The table below lists the defect formation energy and gap between filled and empty levels of 9 point defects in crystals that contain selenium, all calculated with PBEsol in the unnamed code.

| crystal | crystal structure | defect | defect formation energy (eV) | gap between filled and empty levels (eV) |
|---|---|---|---|---|
| ZrSeS | – | Zr vacancy (next to 2 S and 4 Se), sheet, cell of 35 atoms | 6.447 | 0.715 |
| GaInAg2Se4 | I-4 | Ga vacancy, cell of 31 atoms | 3.281 | 0.000 |
| W4SeS7 | – | S vacancy (site 3 of 3), sheet, cell of 35 atoms | 3.175 | 1.384 |
| ZnCdTeSe | Cm | Se vacancy (next to 3 Cd and 1 Zn), cell of 23 atoms | 2.595 | 0.299 |
| Pb3SeS2 | C2/m | S vacancy (site 1 of 3), cell of 35 atoms | 2.265 | 0.130 |
| BaLiAgGeSe4 | I-4 | Li vacancy, cell of 31 atoms | 2.201 | 0.000 |
| Zn4SeS3 | P-43m | Se-on-S antisite, cell of 32 atoms | 0.349 | 1.768 |
| Cd2SeS | P4/mmm | Se-on-S antisite, cell of 32 atoms | 0.111 | 0.000 |
| MnSeO4 | Cmcm | Mn-on-Se antisite, cell of 36 atoms | -3.067 | 0.021 |

Defect formation energy and gap between filled and empty levels show no clear connection in this set of crystals. The Zr vacancy in ZrSeS has the highest defect formation energy in the table at 6.447 eV, and the Mn-on-Se antisite in MnSeO4 the lowest at -3.067 eV. The defects are neutral, and their energies refer to atoms exchanged with the pure elements.